Electron affinity and band gap of films that contain silver

The table below gives the electron affinity and band gap of 11 films that contain silver, calculated with r2SCAN in VASP.

```json
[
  {"crystal": "InAgSe2(11-20)", "crystal structure": "P3m1", "film": "8.6 Å", "electron affinity (eV)": 4.6, "band gap (eV)": 1.057},
  {"crystal": "CdAg2SiS4(100)", "crystal structure": "I-42m", "film": "5.5 Å", "electron affinity (eV)": 3.4, "band gap (eV)": 2.792},
  {"crystal": "Ag4TeSe(010)", "crystal structure": "Pc", "film": "4.3 Å", "electron affinity (eV)": 3.7, "band gap (eV)": 1.573},
  {"crystal": "Ag2S(010)", "crystal structure": "Cmcm", "film": "13.9 Å", "electron affinity (eV)": 4.4, "band gap (eV)": 1.683},
  {"crystal": "CuAgS(010)", "crystal structure": "Cmcm", "film": "6.7 Å", "electron affinity (eV)": 4.3, "band gap (eV)": 0.773},
  {"crystal": "GaInAg2Se4(100)", "crystal structure": "I-4", "film": "6.0 Å", "electron affinity (eV)": 4.8, "band gap (eV)": 0.968},
  {"crystal": "Ag2O3(110)", "crystal structure": "Fdd2", "film": "12.1 Å", "electron affinity (eV)": 6.1, "band gap (eV)": 0.219},
  {"crystal": "AgHF2(11-20)", "crystal structure": "R-3m", "film": "9.2 Å", "electron affinity (eV)": 3.8, "band gap (eV)": 2.217},
  {"crystal": "Ag2HgSiTe4(100)", "crystal structure": "I-42m", "film": "6.3 Å", "electron affinity (eV)": 4.1, "band gap (eV)": 1.207},
  {"crystal": "InAgS2(110)", "crystal structure": "I-42d", "film": "6.3 Å", "electron affinity (eV)": 4.2, "band gap (eV)": 1.904},
  {"crystal": "LuAgSe2(001)", "crystal structure": "P2_12_12_1", "film": "13.4 Å", "electron affinity (eV)": 4.4, "band gap (eV)": 1.703}
]
```

At 6.1 eV, the electron affinity of Ag2O3(110) is the largest in the set. At the other end is CdAg2SiS4(100), with 3.4 eV. As a rule, the band gap is smaller where the electron affinity is larger, though the trend is not strict.

Compare InAgS2(110) with Ag4TeSe(010): the electron affinity is 4.2 eV for InAgS2(110) and 3.7 eV for Ag4TeSe(010), so InAgS2(110) has the larger electron affinity. Its band gap, however, is larger, 1.904 eV against 1.573 eV. LuAgSe2(001) and Ag2HgSiTe4(100) likewise depart from the pattern. The electron affinity is larger for LuAgSe2(001) (4.4 eV) than for Ag2HgSiTe4(100) (4.1 eV), whereas the band gap is larger for LuAgSe2(001) (1.703 eV) than for Ag2HgSiTe4(100) (1.207 eV).